The following table holds calculated density of states near the Fermi level and distance to the site's neighbours for 8 carbon-doped crystals. The calculations used r2SCAN and were run in the unnamed plane-wave code.

```json
[
  {"crystal": "Zr4HfTiN6", "crystal structure": "Cm", "defect": "C-doped, cell of 36 atoms", "DOS within 0.4 eV of the Fermi level (states/eV per atom)": 0.28, "mean distance to neighbours (Å)": 2.28},
  {"crystal": "Zr2Hf3N5", "crystal structure": "R-3m", "defect": "C-doped, cell of 30 atoms", "DOS within 0.4 eV of the Fermi level (states/eV per atom)": 0.29, "mean distance to neighbours (Å)": 2.25},
  {"crystal": "HfTaNb4N6", "crystal structure": "Amm2", "defect": "C-doped, cell of 24 atoms", "DOS within 0.4 eV of the Fermi level (states/eV per atom)": 0.29, "mean distance to neighbours (Å)": 2.21},
  {"crystal": "ZrN", "crystal structure": "rock salt", "defect": "C-doped, cell of 32 atoms", "DOS within 0.4 eV of the Fermi level (states/eV per atom)": 0.31, "mean distance to neighbours (Å)": 2.28},
  {"crystal": "MoN", "crystal structure": "P6_3/mmc", "defect": "C-doped, cell of 32 atoms", "DOS within 0.4 eV of the Fermi level (states/eV per atom)": 0.38, "mean distance to neighbours (Å)": 2.15},
  {"crystal": "W2MoN3", "crystal structure": "R32", "defect": "C-doped, cell of 24 atoms", "DOS within 0.4 eV of the Fermi level (states/eV per atom)": 0.50, "mean distance to neighbours (Å)": 2.17},
  {"crystal": "Fe5SiB2", "crystal structure": "I4/mcm", "defect": "C-doped, cell of 32 atoms", "DOS within 0.4 eV of the Fermi level (states/eV per atom)": 0.53, "mean distance to neighbours (Å)": 2.12},
  {"crystal": "Ta2F", "crystal structure": "Fmmm", "defect": "C-doped, cell of 36 atoms", "DOS within 0.4 eV of the Fermi level (states/eV per atom)": 0.64, "mean distance to neighbours (Å)": 2.06}
]
```

Of the crystals in the table, C-doped Ta2F has the highest density of states near the Fermi level, 0.64 states/eV per atom, and C-doped Zr4HfTiN6 the lowest density of states near the Fermi level, 0.28 states/eV per atom. In most cases, where the distance to the site's neighbours is larger, the density of states near the Fermi level is lower.

The tendency does not hold for C-doped ZrN and C-doped Zr2Hf3N5. Although C-doped ZrN has a larger distance to the site's neighbours (2.28 Å, compared with 2.25 Å), its density of states near the Fermi level is higher: 0.31 states/eV per atom against 0.29 states/eV per atom. Taking the 3 crystals that contain hafnium as a group, their mean density of states near the Fermi level is 0.29 states/eV per atom, against 0.47 states/eV per atom for all others.